Each row holds one of 10 sheets that contain tellurium. The columns give the mean nearest-neighbour distance, work function and density of states near the Fermi level, calculated with LDA in VASP 6.6.1.

```
crystal,form,mean nearest-neighbour distance (Å),work function (eV),DOS within 0.2 eV of the Fermi level (states/eV per atom)
NbTe2,single layer,2.7725,5.25,1.2
Ce2TeI2,single layer,3.0945,3.97,3.1
HfTe2,2 layers,2.8402,5.01,0.3
ReMoTe4,single layer,2.6731,4.63,0.4
Al2TeI2,single layer,2.8745,4.03,0.4
La2TeI2,single layer,3.1574,4.02,0.5
VTe2,single layer,2.6599,5.23,0.9
Ga2TeSe2,single layer,2.5849,5.48,0.3
Ge2P2Te,2 layers,2.4039,5.25,0.4
In2SnTe4,single layer,2.9327,5.11,0.2
```

The largest mean nearest-neighbour distance in the table belongs to La2TeI2, at 3.1574 Å. The smallest belongs to Ge2P2Te, at 2.4039 Å. Crystals with a larger mean nearest-neighbour distance mostly have a smaller work function. This is a tendency, and exceptions occur. In2SnTe4 and ReMoTe4 form an exception. The mean nearest-neighbour distance of In2SnTe4 is 2.9327 Å, against 2.6731 Å for ReMoTe4. The work function of In2SnTe4 is 5.11 eV, which is larger than the 4.63 eV of ReMoTe4.